Listed are 11 crystals of three elements together with their volume per atom and density. The numbers come from calculations with PBEsol+D3(BJ), run in VASP 6.6.1. Keep in mind that the mean atomic mass is simply worked out from the formula and is not an output of the calculations.

\begin{tabular}{lrrrr}
\hline
crystal & structure & volume per atom (Å³) & density (g/cm³) & mean atomic mass (u) \\
\hline
AlInAs2 & P-4m2 & 24.660 & 4.9 & 72.9 \\
Li2AuSn & F-43m & 15.867 & 8.6 & 82.4 \\
RbZn4As3 & P4/mmm & 20.549 & 5.8 & 71.5 \\
Si2PbC3 & Imm2 & 12.294 & 6.7 & 49.9 \\
BiSbTe3 & R3m & 30.863 & 7.7 & 142.7 \\
LiBeP & P4/nmm & 12.091 & 2.1 & 15.6 \\
Al4As3P & Amm2 & 21.709 & 3.5 & 45.5 \\
Al2BAs3 & P3m1 & 19.328 & 4.1 & 48.3 \\
GeSnO4 & Cmmm & 10.768 & 6.6 & 42.6 \\
Hg5TeSe4 & I-4m2 & 29.116 & 8.2 & 144.6 \\
GaAlSb2 & Pmn2\_1 & 28.017 & 5.0 & 85.1 \\
\hline
\end{tabular}

Of all entries, BiSbTe3 has the largest volume per atom (30.863 Å³) and GeSnO4 has the smallest volume per atom (10.768 Å³). Looking down the table, you will see that a higher mean atomic mass mostly comes with a larger volume per atom, although not in every case. There are exceptions, Al4As3P among them. Its volume per atom (21.709 Å³) is larger than that of Li2AuSn (15.867 Å³), while its mean atomic mass (45.5 u) is lower than that of Li2AuSn (82.4 u).